The minimum direct gaps of crystals that contain lanthanum

For 12 crystals that contain lanthanum we have calculated the minimum direct gaps with MS2, using VASP 6.6.1, and the results are collected in the following table. The crystal structures used here had been relaxed beforehand with PBE. Only the mean atomic mass stands apart from the calculated values, because it is determined by the formula.

| crystal | mean atomic mass (u) | minimum direct gap (eV) |
|---|---|---|
| LaYAl2O6 (R32) | 38 | 5.0 |
| LaYAl2O6 (I-42m) | 38 | 3.9 |
| La2TiO5 (Pnma) | 51 | 3.9 |
| LaAlO3 (I4/mcm) | 43 | 3.9 |
| La2YScO6 (Pm) | 51 | 3.7 |
| LiLaSO (P4/nmm) | 48 | 3.6 |
| La2ScAlO6 (P4/mmm) | 45 | 3.1 |
| LaAl2BiO6 (R32) | 50 | 2.8 |
| LaAuO2 (R-3m) | 92 | 2.8 |
| La2TeO2 (I4/mmm) | 87 | 2.4 |
| LaAgSO (P4/nmm) | 74 | 1.6 |
| LaZnPO (P4/nmm) | 63 | 0.9 |

The minimum direct gap is largest for LaYAl2O6 (R32), where it reaches 5.0 eV, and smallest for LaZnPO, where it comes to 0.9 eV. The table suggests that the minimum direct gap generally runs against the mean atomic mass: crystals whose mean atomic mass is higher mostly have a minimum direct gap that is smaller.

Looking closely, La2TiO5 and La2ScAlO6 do not fit the pattern. The mean atomic mass is 51 u for La2TiO5 and 45 u for La2ScAlO6, while the minimum direct gap is 3.9 eV for La2TiO5 and 3.1 eV for La2ScAlO6, so the minimum direct gap of La2TiO5 is larger. We see the same kind of departure in LaAuO2 and LaZnPO. Of the two, LaAuO2 has the higher mean atomic mass, with 92 u against 63 u for LaZnPO, and yet the minimum direct gap of LaAuO2, 2.8 eV, is larger than that of LaZnPO, 0.9 eV. The 3 crystals that contain yttrium have a mean minimum direct gap of 4.2 eV, while the remaining ones average 2.8 eV.